## Computed effective electron mass and effective hole mass of crystals of space group R3

The following table collects the calculated effective electron mass and effective hole mass of 17 crystals of space group R3. The calculations were carried out in CP2K 2026.2 at the PBE level. Structural relaxation preceded the calculations and was carried out with PBEsol. The column of mean atomic masses does not derive from the calculations. It follows from the composition given by the formula.

```json
[
  {"crystal": "Li2TaNbSe6", "electron mass (mₑ)": 0.625, "mean atomic mass (u)": 76.16, "hole mass (mₑ)": 0.488},
  {"crystal": "ScAlGaInSe6", "electron mass (mₑ)": 0.284, "mean atomic mass (u)": 73.03, "hole mass (mₑ)": 0.733},
  {"crystal": "LiHf2BiO6", "electron mass (mₑ)": 0.612, "mean atomic mass (u)": 66.89, "hole mass (mₑ)": 2.255},
  {"crystal": "Nb2PbO6", "electron mass (mₑ)": 4.022, "mean atomic mass (u)": 54.33, "hole mass (mₑ)": 1.963},
  {"crystal": "LaSc2BiO6", "electron mass (mₑ)": 0.674, "mean atomic mass (u)": 53.38, "hole mass (mₑ)": 7.170},
  {"crystal": "Cd2GeSnO6", "electron mass (mₑ)": 0.156, "mean atomic mass (u)": 51.22, "hole mass (mₑ)": 2.072},
  {"crystal": "AlIn3O6", "electron mass (mₑ)": 0.210, "mean atomic mass (u)": 46.74, "hole mass (mₑ)": 2.492},
  {"crystal": "AlFe2BiO6", "electron mass (mₑ)": 1.604, "mean atomic mass (u)": 44.36, "hole mass (mₑ)": 1.602},
  {"crystal": "Al2GaInS6", "electron mass (mₑ)": 0.145, "mean atomic mass (u)": 43.09, "hole mass (mₑ)": 0.649},
  {"crystal": "Y2Al3GaIn2O12", "electron mass (mₑ)": 0.353, "mean atomic mass (u)": 37.51, "hole mass (mₑ)": 1.744},
  {"crystal": "Li2VBiO6", "electron mass (mₑ)": 1.112, "mean atomic mass (u)": 36.98, "hole mass (mₑ)": 2.052},
  {"crystal": "YAl2InO6", "electron mass (mₑ)": 0.381, "mean atomic mass (u)": 35.37, "hole mass (mₑ)": 1.586},
  {"crystal": "Mg2GeSnO6", "electron mass (mₑ)": 0.318, "mean atomic mass (u)": 33.59, "hole mass (mₑ)": 1.992},
  {"crystal": "Sc2AlInO6", "electron mass (mₑ)": 0.478, "mean atomic mass (u)": 32.77, "hole mass (mₑ)": 1.740},
  {"crystal": "ScAl2GaO6", "electron mass (mₑ)": 0.460, "mean atomic mass (u)": 26.46, "hole mass (mₑ)": 2.250},
  {"crystal": "Mg2SiGeO6", "electron mass (mₑ)": 0.402, "mean atomic mass (u)": 24.53, "hole mass (mₑ)": 2.260},
  {"crystal": "B6PN5", "electron mass (mₑ)": 0.415, "mean atomic mass (u)": 13.82, "hole mass (mₑ)": 1.425}
]
```

Of all crystals listed, LaSc2BiO6 has the largest effective hole mass (7.170 mₑ) and Li2TaNbSe6 the smallest (0.488 mₑ). A relation between the effective hole mass and the effective electron mass is not apparent from these data. The mean effective hole mass is 3.270 mₑ over the 4 crystals that contain bismuth and 1.646 mₑ over the remaining ones. With almost equal effective hole mass, at 1.963 mₑ for Nb2PbO6 and 1.992 mₑ for Mg2GeSnO6, the two crystals differ distinctly in effective electron mass, at 4.022 mₑ and 0.318 mₑ respectively.

Whether each of these crystals can be synthesized is not decided by such calculations, and some are known only as computed structures.